Calculated values of minimum optical phonon frequency and volume per atom for crystals that contain oxygen

We calculate the minimum optical phonon frequency and volume per atom of 9 crystals that contain oxygen with LDA in the unnamed code, and the table below gives the results.

| crystal | min. optical phonon at Γ (cm⁻¹) | volume per atom (Å³) |
|---|---|---|
| TiWO4 (Cmmm) | 138.68 | 10.47 |
| CaBiAsO6 (P312) | 100.07 | 12.62 |
| Ag2O (Pn-3m) | 40.21 | 16.62 |
| HfGeO4 (F-43m) | 21.47 | 24.68 |
| WP2O6 (Cmce) | -64.92 | 13.39 |
| NaLaZr2O6 (Cm) | -83.27 | 13.53 |
| Ru2AsO (Pmm2) | -135.12 | 12.50 |
| RbVMnO6 (Imma) | -466.05 | 12.37 |
| CrMoO6 (P42_12) | -595.88 | 12.39 |

Sorting by minimum optical phonon frequency leaves the volume per atom without a clear pattern. Of all entries, HfGeO4 shows the largest volume per atom (24.68 Å³) and TiWO4 the smallest volume per atom (10.47 Å³). In the phonon table, a negative frequency marks an imaginary mode. Such a mode shows that the structure is not stable in this form.